Results for crystals that contain oxygen: Young's modulus, elastic constant C13, maximum zone-centre phonon frequency without LO shift and elastic constant C44

Calculated Young's modulus, elastic constant C13, maximum zone-centre phonon frequency without LO shift and elastic constant C44 (method rigid-ion Morse, code LAMMPS) are tabulated for 15 crystals that contain oxygen.

```
crystal	Young's modulus (GPa)	C13 (GPa)	max. phonon at Γ, no LO shift (cm⁻¹)	C44 (GPa)
ZrGeO4 (P-42_1m)	358	158.3	990.2	134.3
ScFeO3 (R32)	268	156.3	815.5	114.6
Zr2TiSiO8 (I-4)	274	130.4	886.4	79.2
Ba3Ti2SnO9 (P4/mmm)	229	119.2	704.9	117.6
Mg3ZnSi2O8 (R-3m)	255	110.6	883.2	95.9
Sr2TiSnO6 (P4/mmm)	237	105.3	789.8	104.0
Mg5CoO6 (P3m1)	81	101.8	684.0	40.4
Mg4ScAlO7 (P6_3/mmc)	132	101.3	796.1	41.1
Mg2Zn5O7 (R3m)	98	98.1	711.8	30.8
Mg2Ge3O8 (P6_3mc)	178	96.3	915.2	36.4
MgCoO2 (R-3m)	244	93.0	683.4	92.5
Ba2CaSn3O9 (P4/mmm)	226	92.2	798.4	86.5
Ti2ZnNiO6 (R3)	204	83.3	800.5	53.9
Sr3TiSnO7 (I4mm)	173	83.3	786.0	57.4
Mg4SiGeO8 (P3m1)	129	64.8	886.7	59.4
```

ZrGeO4 marks the upper end of the Young's modulus range with 358 GPa, and Mg5CoO6 the lower end with 81 GPa. Crystals with a higher elastic constant C44 tend to have a higher Young's modulus as well. Compare Ba3Ti2SnO9 and Zr2TiSiO8: elastic constant C44 117.6 GPa and 79.2 GPa, Young's modulus 229 GPa and 274 GPa. Despite the higher elastic constant C44, Ba3Ti2SnO9 has the lower Young's modulus. Mg4SiGeO8 and Mg2Ge3O8 also depart from the trend. The elastic constant C44 of Mg4SiGeO8 is higher, 59.4 GPa compared with 36.4 GPa, but its Young's modulus of 129 GPa is lower than the 178 GPa of Mg2Ge3O8. Crystals that contain magnesium, 7 in total, average 160 GPa in Young's modulus. The remaining crystals average 246 GPa.